## Results for crystals of four elements: volume per atom, bulk modulus and shear modulus

The volume per atom, bulk modulus and shear modulus of 7 crystals of four elements were computed with SevenNet 0.13.0, using SevenNet-0, and are shown in the following table. The mean atomic mass is given by the formula of each crystal and was not computed.

```
crystal,structure,mean atomic mass (u),volume per atom (Å³),bulk modulus (GPa),shear modulus (GPa)
AlIn3BP5,Cm,53.71,21.54,71.16,26.0
ZrHf3Ti2N6,C2/m,67.21,11.21,289.72,108.4
NaGdSeS,R3m,72.82,25.12,37.99,20.6
Zr3Hf2NbZn6,Cmm2,92.99,18.46,72.21,12.6
TaCo5IrMo,Amm2,95.47,12.34,240.01,51.5
NiPt5Si5Ge,Pm,103.93,14.72,122.68,17.0
CdHgTeS,R3m,118.16,31.41,37.41,9.2
```

No crystal in the table exceeds the volume per atom of CdHgTeS, which is 31.41 Å³, and none falls below that of ZrHf3Ti2N6, which is 11.21 Å³. Read the ranking by bulk modulus backwards and one has the ranking by volume per atom, for every crystal in the table.